The table lists 17 crystals that contain zirconium together with their volume per atom and density, as calculated with PBE in VASP. The mean atomic mass needs no calculation, since the formula fixes it.

| crystal | structure | volume per atom (Å³) | mean atomic mass (u) | density (g/cm³) |
|---|---|---|---|---|
| ZrTa2C2 | P-3m1 | 13.73 | 95.43 | 11.54 |
| MgZr2Au2 | I4/mmm | 22.79 | 120.14 | 8.75 |
| ZrMo2C2 | P4/nmm | 12.98 | 61.43 | 7.86 |
| LaZr4O3 | P-3m1 | 16.32 | 68.98 | 7.02 |
| ZrPdTe3 | R-3 | 27.54 | 116.09 | 7.00 |
| Zr6BiC2 | P4/mmm | 21.18 | 86.71 | 6.80 |
| Zr2TiN3 | P-3m1 | 11.30 | 45.39 | 6.67 |
| ZrC | rock salt | 13.06 | 51.62 | 6.56 |
| Zr3O | Cu3Au type | 18.55 | 72.42 | 6.48 |
| Zr3H | P6_3/mcm | 17.87 | 68.67 | 6.38 |
| Zr2AlN3 | P6_3/mmc | 11.21 | 41.91 | 6.21 |
| ZrTi3N4 | P-6m2 | 10.25 | 36.36 | 5.89 |
| ZrH | Cccm | 13.12 | 46.12 | 5.84 |
| ZrAl2N3 | P6_3/mmc | 10.10 | 31.20 | 5.13 |
| Zr3SeS2 | Cmmm | 22.70 | 69.46 | 5.08 |
| BaZrP | P-6m2 | 30.69 | 86.51 | 4.68 |
| Zr4Si3 | P-43m | 24.88 | 64.16 | 4.28 |

Where the volume per atom is larger, the mean atomic mass is usually higher too. A case that breaks the pattern is Zr4Si3 next to ZrTa2C2. Its volume per atom is larger, 24.88 Å³ compared with 13.73 Å³, and still its mean atomic mass is lower, 64.16 u compared with 95.43 u. The volume per atom is largest for BaZrP and smallest for ZrAl2N3, with values of 30.69 Å³ and 10.10 Å³.

Volumes from PBE tend to be a little larger than measured ones, which makes the densities slightly too low.